This table contains the basal-plane Drude plasma energy, basal-plane product of resistivity and mean free path and Fermi velocity of 7 crystals of space group R-3m. All values were obtained from calculations with PBE in SIESTA.

```
crystal	basal-plane Drude plasma energy (eV)	basal-plane product of resistivity and mean free path (×10⁻¹⁶ Ω m²)	mean Fermi velocity (×10⁵ m/s)
LiAg	8.1	8.44	10.266
AuPt	7.0	7.50	6.365
RhRu	9.3	3.84	5.916
RuMo	9.0	4.23	5.520
Ca2N	3.3	22.13	4.817
Ba2N	2.7	22.88	3.000
Y2C	2.8	14.80	2.173
```

The basal-plane Drude plasma energy and the Fermi velocity tend to increase together: crystals with a higher basal-plane Drude plasma energy mostly show a higher Fermi velocity. The tendency does not hold for RhRu and LiAg. The basal-plane Drude plasma energy is 9.3 eV for RhRu and 8.1 eV for LiAg, but the Fermi velocity of RhRu, 5.916 ×10⁵ m/s, is lower than the 10.266 ×10⁵ m/s of LiAg.

Another case of this kind concerns RuMo and AuPt. Of the two, RuMo has the higher basal-plane Drude plasma energy, 9.0 eV as opposed to 7.0 eV, whereas its Fermi velocity is lower: 5.520 ×10⁵ m/s against 6.365 ×10⁵ m/s for AuPt. The highest Fermi velocity in the table belongs to LiAg, at 10.266 ×10⁵ m/s, while the lowest is that of Y2C, at 2.173 ×10⁵ m/s.